Listed: maximum shift of a host atom and density of states near the Fermi level of 6 point defects in crystals that contain selenium. All values were calculated with r2SCAN in VASP.

| crystal | crystal structure | defect | max. shift of a host atom (Å) | DOS within 0.4 eV of the Fermi level (states/eV per atom) |
|---|---|---|---|---|
| NiSe | NiAs type | Se vacancy, cell of 31 atoms | 0.171 | 0.7 |
| PdSe | NiAs type | Se-on-Pd antisite, cell of 36 atoms | 0.094 | 0.5 |
| Rh3Pb2Se2 | R-3m | Se vacancy, cell of 27 atoms | 0.193 | 0.5 |
| Ta4GaSe8 | F-43m | Ga-on-Se antisite (3-fold site), cell of 26 atoms | 0.258 | 0.3 |
| OsSe2 | Pa-3 | Se vacancy, cell of 23 atoms | 0.290 | 0.2 |
| Cd2SeS | R-3m | H interstitial, cell of 29 atoms | 0.328 | 0.1 |

The H interstitial in Cd2SeS has the largest maximum shift of a host atom (0.328 Å) and the Se-on-Pd antisite in PdSe the smallest maximum shift of a host atom (0.094 Å). Crystals with a higher density of states near the Fermi level mostly have a smaller maximum shift of a host atom. Against the tendency, the maximum shift of a host atom of the Se vacancy in NiSe is larger than that of the Se-on-Pd antisite in PdSe (0.171 Å against 0.094 Å), although the Se vacancy in NiSe has the higher density of states near the Fermi level (0.7 states/eV per atom against 0.5 states/eV per atom).